**Single layers: band gap and mean nearest-neighbour distance**

This brief covers 8 single layers. Their band gap and mean nearest-neighbour distance, as listed in the table, were calculated with PW91 in Quantum ESPRESSO 7.5.

| crystal | band gap (eV) | mean nearest-neighbour distance (Å) |
|---|---|---|
| ReMoSe4 | 0.00 | 2.5243 |
| TaIN | 0.00 | 2.3724 |
| VIN | 0.00 | 2.2571 |
| NbIN | 0.00 | 2.3758 |
| InBCO | 0.73 | 1.8896 |
| Sc2PbTe4 | 0.89 | 2.9806 |
| AlBCO | 1.39 | 1.7144 |
| MgI2 | 3.67 | 2.9476 |

For these crystals, band gap and mean nearest-neighbour distance vary largely independently of one another.